### Mean nearest-neighbour distance, electron affinity, minimum direct gap and ionisation energy across films with (010) faces that contain nitrogen

The table below lists the mean nearest-neighbour distance, electron affinity, minimum direct gap and ionisation energy of 14 films with (010) faces that contain nitrogen, all calculated with PBEsol in VASP.

```
crystal         crystal structure    film  mean nearest-neighbour distance (Å)  electron affinity (eV)  minimum direct gap (eV)  ionisation energy (eV)
SiGeN2O(010)                   Cm   4.5 Å                               1.6841                   5.545                     0.86                    6.32
Si2SnN4(010)               P2_1/m   6.1 Å                               1.7246                   5.191                     0.76                    5.95
GaIn3N4(010)                   Cm   5.2 Å                               2.0001                   4.819                     0.48                    5.30
InAlN2(010)                Pmc2_1  11.5 Å                               1.9394                   4.225                     1.14                    5.22
Al2AsN(010)                    Cm   7.1 Å                               1.9902                   3.934                     0.54                    4.47
Al3InN4(010)                   Cm   6.4 Å                               1.8624                   3.860                     1.79                    5.65
Mg2Be4P3N(010)                 Cm   7.0 Å                               1.9874                   3.469                     1.52                    4.86
Sc4AlN5(010)                 Immm   6.7 Å                               2.1466                   3.368                     0.35                    3.71
Al2GaN3(010)                 Imm2  14.1 Å                               1.8727                   3.358                     2.53                    5.64
Na2LiN3O6(010)               Imm2  15.4 Å                               1.5307                   2.953                     2.25                    5.08
AlGaB2N4(010)                  Cm   5.7 Å                               1.5844                   2.937                     2.48                    5.41
ScAlGaN3(010)                Imm2   8.7 Å                               2.0710                   2.691                     1.85                    4.54
Sc4AlInN6(010)               C2/m   9.4 Å                               2.0673                   2.634                     0.94                    3.57
CsCNO(010)                   Pnma   9.6 Å                               1.6754                   1.149                     4.47                    5.55
```

- Taken across the table, the crystals with the higher ionisation energy mostly show the smaller mean nearest-neighbour distance.
- Al3InN4(010) goes against this: its ionisation energy is higher than that of Na2LiN3O6(010) (5.65 eV against 5.08 eV), yet its mean nearest-neighbour distance is larger (1.8624 Å against 1.5307 Å).
- Another pair that goes against the trend is Si2SnN4(010) and AlGaB2N4(010). The ionisation energy of Si2SnN4(010) is higher (5.95 eV vs 5.41 eV), but its mean nearest-neighbour distance of 1.7246 Å is larger than the 1.5844 Å of AlGaB2N4(010).